### Sheets that contain selenium and their calculated ionisation energy and electron affinity

For 9 sheets that contain selenium, the ionisation energy and electron affinity given below were obtained from PBE0@PBE calculations performed with GPAW. These calculations were performed on structures relaxed earlier with r2SCAN+D3(BJ).

```
crystal           form  ionisation energy (eV)  electron affinity (eV)
WSeS          4 layers                   5.059                     3.0
ZrHf3Se8  single layer                   6.370                     4.3
GaSe          3 layers                   6.046                     3.3
Hf2SeS3   single layer                   6.910                     4.4
InSe          2 layers                   6.112                     3.3
As2Se3        2 layers                   6.238                     3.2
Hf3Se5S       2 layers                   6.447                     4.3
SnSeS         3 layers                   7.053                     4.7
WSe2          2 layers                   5.574                     3.0
```

The data suggest that the electron affinity is generally larger in crystals whose ionisation energy is higher. Not all crystals follow this pattern. The ionisation energy is higher for As2Se3 (6.238 eV) than for GaSe (6.046 eV), whereas the electron affinity of As2Se3 (3.2 eV) is smaller than that of GaSe (3.3 eV). The 3 crystals that contain hafnium have a mean ionisation energy of 6.576 eV, compared with 6.014 eV for the remainder. The ionisation energy is highest for SnSeS (7.053 eV) and lowest for WSeS (5.059 eV).